Volume per atom, formation energy and density for crystals of space group P2_1/c: calculated values

Below, the volume per atom, formation energy and density are listed for 11 crystals of space group P2_1/c. These values were obtained from calculations with SevenNet-0+D3(BJ) in SevenNet 0.13.0.

\begin{tabular}{lrrr}
\hline
crystal & volume per atom (Å³) & formation energy (eV/atom) & density (g/cm³) \\
\hline
CaLa2ZrO6 & 14.50 & -3.4213 & 5.78 \\
YTaO4 & 13.27 & -3.2776 & 6.97 \\
NbNO & 10.90 & -1.7311 & 6.24 \\
MgNb2O6 & 11.58 & -2.6633 & 4.88 \\
Sc2ZnSiO6 & 9.76 & -2.9242 & 4.75 \\
SrLa2ZrO6 & 15.70 & -3.3215 & 5.84 \\
H4C5 & 8.98 & -0.0855 & 1.32 \\
LuScAl2O6 & 11.05 & -3.2419 & 5.56 \\
BaLa2ZrO6 & 17.05 & -3.2521 & 5.87 \\
GeSnO4 & 10.90 & -1.7557 & 6.48 \\
ZrO2 & 11.93 & -3.4382 & 5.72 \\
\hline
\end{tabular}

The formation energy and the volume per atom broadly run in opposite directions: the crystals with a higher formation energy mostly have a smaller volume per atom. An exception is seen with BaLa2ZrO6 and ZrO2: BaLa2ZrO6 has the higher formation energy (-3.2521 eV/atom against -3.4382 eV/atom), yet its volume per atom (17.05 Å³) is larger than that of ZrO2 (11.93 Å³).